The table lists 14 crystals of space group R3m together with their formation energy and minimum direct gap, as calculated with r2SCAN in GPAW. The mean atomic mass is not a calculated result. It follows directly from the formula.

| crystal | mean atomic mass (u) | formation energy (eV/atom) | minimum direct gap (eV) |
|---|---|---|---|
| Cs3RbLi2In2Cl12 | 57.7 | −1.9570 | 3.973 |
| Zn2SeS | 60.4 | −0.9187 | 2.041 |
| Si3Sn | 50.7 | 0.1365 | 0.645 |
| CsGeCl3 | 62.4 | −1.5389 | 2.196 |
| MgCdTe2 | 98.0 | −0.8102 | 1.835 |
| ZnAlPSe | 50.6 | −0.7959 | 2.655 |
| RbSe3Br | 80.5 | −0.4878 | 1.310 |
| HgPbS2 | 118.0 | −0.3866 | 1.224 |
| AlGaSbAs | 73.3 | −0.3842 | 0.874 |
| CaAlSbS | 55.2 | −1.1661 | 2.050 |
| MgHgTeSe | 107.9 | −0.7613 | 0.741 |
| ZnAlSbS | 61.5 | −0.5643 | 0.273 |
| KNbSe3 | 73.8 | −0.9761 | 0.835 |
| AgSbSeS | 85.2 | −0.1211 | 1.106 |

Of the crystals in the table, Si3Sn has the highest formation energy, at 0.1365 eV/atom, and Cs3RbLi2In2Cl12 the lowest, at −1.9570 eV/atom. On the whole, the minimum direct gap goes down as the formation energy goes up, although some crystals may not fit the trend. RbSe3Br and KNbSe3 go against this. The formation energy of RbSe3Br is higher (−0.4878 eV/atom versus −0.9761 eV/atom), but its minimum direct gap, 1.310 eV, is larger than the 0.835 eV of KNbSe3.